Crystals of the CdI2 type: calculated Fermi velocity, formation energy and density of states near the Fermi level

For 11 crystals of the CdI2 type, the Fermi velocity, formation energy and density of states near the Fermi level given below were computed with VASP at the PBE level. The mean atomic mass is fixed by the chemical formula and therefore does not depend on the calculations.

| crystal | mean Fermi velocity (×10⁵ m/s) | mean atomic mass (u) | formation energy (eV/atom) | DOS within 0.2 eV of the Fermi level (states/eV per atom) |
|---|---|---|---|---|
| V2Mn | 3.986 | 52.3 | −0.1744 | 0.76 |
| Ti2Co | 2.620 | 51.6 | −0.0408 | 1.20 |
| Pd2Pt | 2.931 | 136.0 | −0.0196 | 2.04 |
| LiCu2 | 9.322 | 44.7 | −0.0195 | 0.30 |
| RhIr2 | 5.991 | 162.5 | −0.0154 | 1.05 |
| Pt2Rh | 3.505 | 164.4 | 0.0019 | 1.92 |
| Pt2Ru | 4.046 | 163.7 | 0.0242 | 1.34 |
| Cu2Au | 10.651 | 108.0 | 0.0423 | 0.30 |
| CoGe2 | 3.799 | 68.1 | 0.0428 | 0.70 |
| Fe2Ni | 3.023 | 56.8 | 0.0458 | 0.96 |
| Al2Sn | 13.447 | 57.6 | 0.1798 | 0.49 |

The Fermi velocity generally runs counter to the density of states near the Fermi level, being lower in crystals whose density of states near the Fermi level is higher. A counterexample is given by RhIr2 and CoGe2. With a density of states near the Fermi level of 1.05 states/eV per atom, RhIr2 exceeds CoGe2 (0.70 states/eV per atom) in this respect, but its Fermi velocity, 5.991 ×10⁵ m/s, is higher than the 3.799 ×10⁵ m/s found for CoGe2.

A comparable exception arises for Pt2Ru and Fe2Ni. The higher density of states near the Fermi level belongs to Pt2Ru (1.34 states/eV per atom, compared with 0.96 states/eV per atom for Fe2Ni), but the Fermi velocity of Pt2Ru, 4.046 ×10⁵ m/s, is higher than that of Fe2Ni, 3.023 ×10⁵ m/s. The highest Fermi velocity in the table, 13.447 ×10⁵ m/s, belongs to Al2Sn, and the lowest, 2.620 ×10⁵ m/s, to Ti2Co.